# Sheets that contain selenium, calculated electron affinity and band gap

This memo covers 7 sheets that contain selenium. Their electron affinity and band gap were calculated with GPAW using HSE06@PBE, and the results are tabulated below. The crystal structures were relaxed beforehand with rVV10.

| crystal | form | electron affinity (eV) | band gap (eV) |
|---|---|---|---|
| PbSeO3 | single layer | 2.1 | 4.78 |
| GaAsP2Se6 | 2 layers | 4.1 | 1.32 |
| Sb2Se3 | single layer | 4.3 | 1.27 |
| Cd2AsPSe6 | 4 layers | 4.7 | 1.71 |
| MoSe2 | single layer | 3.5 | 1.98 |
| WMoSe4 | 2 layers | 3.6 | 1.68 |
| WSe2 | 2 layers | 3.4 | 1.81 |

Crystals whose band gap is larger mostly show a smaller electron affinity. This does not hold for every pair. Cd2AsPSe6 has the larger band gap (1.71 eV against 1.32 eV for GaAsP2Se6), yet its electron affinity is larger: 4.7 eV against 4.1 eV. Cd2AsPSe6 shows the largest electron affinity in the table, at 4.7 eV, whilst PbSeO3 shows the smallest, at 2.1 eV.